Calculated maximum shift of a host atom, maximum gap near the Fermi level and defect formation energy of boron vacancies

The table lists 9 boron vacancies with their maximum shift of a host atom, maximum gap near the Fermi level and defect formation energy. All values come from PBE calculations run in VASP.

```
crystal     crystal structure                                             defect  max. shift of a host atom (Å)  max. gap near the Fermi level (eV)  defect formation energy (eV)
BAs               zinc blende                        B vacancy, cell of 53 atoms                            0.0                                 0.7                         1.971
B6P                      R-3m  B vacancy (next to 5 B and 1 P), cell of 27 atoms                            0.1                                 0.7                         4.533
B5AsP2N2                   Cm          B vacancy (site 2 of 5), cell of 39 atoms                            0.2                                 0.7                         1.059
Na3BN2                 P2_1/c                        B vacancy, cell of 23 atoms                            1.8                                 1.2                         4.614
AlBN2                      Cm          B vacancy (site 1 of 2), cell of 31 atoms                            0.3                                 1.5                         7.593
GaBO3                    R-3c                        B vacancy, cell of 39 atoms                            0.1                                 2.8                        10.223
RbBe2BO3F2                R32                        B vacancy, cell of 35 atoms                            0.1                                 4.6                        11.379
CsBe2BO3F2                R32                        B vacancy, cell of 35 atoms                            0.1                                 4.6                        11.388
KBe2BO3F2                 R32                        B vacancy, cell of 35 atoms                            0.1                                 4.7                        11.368
```

In the table, the B vacancy in CsBe2BO3F2 has the highest defect formation energy. That value is 11.388 eV. At the other end sits the B vacancy in B5AsP2N2, with 1.059 eV. Put the maximum gap near the Fermi level next to the defect formation energy. Where the maximum gap near the Fermi level is larger, the defect formation energy is mostly higher as well. Compare the B vacancy in KBe2BO3F2 with the B vacancy in CsBe2BO3F2. The maximum gap near the Fermi level is 4.7 eV for the B vacancy in KBe2BO3F2 and 4.6 eV for the B vacancy in CsBe2BO3F2. The defect formation energy is 11.368 eV for the B vacancy in KBe2BO3F2 and 11.388 eV for the B vacancy in CsBe2BO3F2. So here the trend breaks, since the defect formation energy of the B vacancy in KBe2BO3F2 is lower. Now split the table. 4 crystals contain oxygen. Their mean defect formation energy is 11.090 eV. The others average 3.954 eV. The defects here are neutral. Their energies are for atoms exchanged with the pure elements.